The table below lists ionisation energy, mean nearest-neighbour distance and band gap for 17 films that contain oxygen, all calculated with PBE in CP2K 2026.2.

```json
[
  {"crystal": "Al2O3(0001)", "crystal structure": "R-3c", "film": "6.5 Å", "ionisation energy (eV)": 7.0, "mean nearest-neighbour distance (Å)": 1.7906, "band gap (eV)": 5.141},
  {"crystal": "HfO2(100)", "crystal structure": "I4_1/amd", "film": "6.0 Å", "ionisation energy (eV)": 6.6, "mean nearest-neighbour distance (Å)": 1.9736, "band gap (eV)": 4.072},
  {"crystal": "SiO2(0001)", "crystal structure": "P3_221", "film": "9.1 Å", "ionisation energy (eV)": 8.5, "mean nearest-neighbour distance (Å)": 1.5985, "band gap (eV)": 3.902},
  {"crystal": "HfTiO4(100)", "crystal structure": "C2", "film": "4.9 Å", "ionisation energy (eV)": 8.1, "mean nearest-neighbour distance (Å)": 1.8592, "band gap (eV)": 3.759},
  {"crystal": "ScGaO3(100)", "crystal structure": "C2/m", "film": "6.3 Å", "ionisation energy (eV)": 6.7, "mean nearest-neighbour distance (Å)": 1.9057, "band gap (eV)": 3.525},
  {"crystal": "PbCO3(010)", "crystal structure": "Pnma", "film": "7.9 Å", "ionisation energy (eV)": 6.8, "mean nearest-neighbour distance (Å)": 1.5368, "band gap (eV)": 3.475},
  {"crystal": "Al2Ge2O7(001)", "crystal structure": "C2/c", "film": "13.7 Å", "ionisation energy (eV)": 7.9, "mean nearest-neighbour distance (Å)": 1.7595, "band gap (eV)": 3.176},
  {"crystal": "TaBiO4(110)", "crystal structure": "I4_1/amd", "film": "5.3 Å", "ionisation energy (eV)": 7.5, "mean nearest-neighbour distance (Å)": 1.9174, "band gap (eV)": 3.064},
  {"crystal": "TiO2(110)", "crystal structure": "I4_1/amd", "film": "5.3 Å", "ionisation energy (eV)": 7.2, "mean nearest-neighbour distance (Å)": 1.8209, "band gap (eV)": 2.786},
  {"crystal": "LaLuO3(11-20)", "crystal structure": "P3m1", "film": "5.6 Å", "ionisation energy (eV)": 4.0, "mean nearest-neighbour distance (Å)": 2.1880, "band gap (eV)": 2.578},
  {"crystal": "TaSi2BiO8(100)", "crystal structure": "I-4m2", "film": "10.3 Å", "ionisation energy (eV)": 6.7, "mean nearest-neighbour distance (Å)": 1.7372, "band gap (eV)": 2.476},
  {"crystal": "SiGeO4(010)", "crystal structure": "Cmmm", "film": "15.3 Å", "ionisation energy (eV)": 7.8, "mean nearest-neighbour distance (Å)": 1.8197, "band gap (eV)": 1.917},
  {"crystal": "LaCuO2(11-20)", "crystal structure": "R-3m", "film": "5.8 Å", "ionisation energy (eV)": 3.4, "mean nearest-neighbour distance (Å)": 1.9478, "band gap (eV)": 1.807},
  {"crystal": "CeO2(111)", "crystal structure": "fluorite", "film": "12.5 Å", "ionisation energy (eV)": 6.3, "mean nearest-neighbour distance (Å)": 2.3550, "band gap (eV)": 1.766},
  {"crystal": "Ag4WO4(001)", "crystal structure": "I4/mmm", "film": "9.7 Å", "ionisation energy (eV)": 5.3, "mean nearest-neighbour distance (Å)": 2.1190, "band gap (eV)": 1.411},
  {"crystal": "ZnO(10-10)", "crystal structure": "wurtzite", "film": "14.2 Å", "ionisation energy (eV)": 5.9, "mean nearest-neighbour distance (Å)": 1.9602, "band gap (eV)": 0.839},
  {"crystal": "TaNO(010)", "crystal structure": "P2_1/c", "film": "7.6 Å", "ionisation energy (eV)": 3.3, "mean nearest-neighbour distance (Å)": 1.9589, "band gap (eV)": 0.769}
]
```

In most cases a larger mean nearest-neighbour distance goes along with a lower ionisation energy. HfTiO4(100) and PbCO3(010) are a case where it does not hold. HfTiO4(100) has 1.8592 Å for mean nearest-neighbour distance and PbCO3(010) has 1.5368 Å, yet the ionisation energy of HfTiO4(100) is higher, at 8.1 eV against 6.8 eV. Likewise, CeO2(111) has a larger mean nearest-neighbour distance than TaNO(010) (2.3550 Å against 1.9589 Å), but an ionisation energy that is higher (6.3 eV against 3.3 eV). Close mean nearest-neighbour distance values do not guarantee close ionisation energy values. LaCuO2(11-20) and ZnO(10-10) sit at 1.9478 Å and 1.9602 Å for mean nearest-neighbour distance, but at 3.4 eV and 5.9 eV for ionisation energy.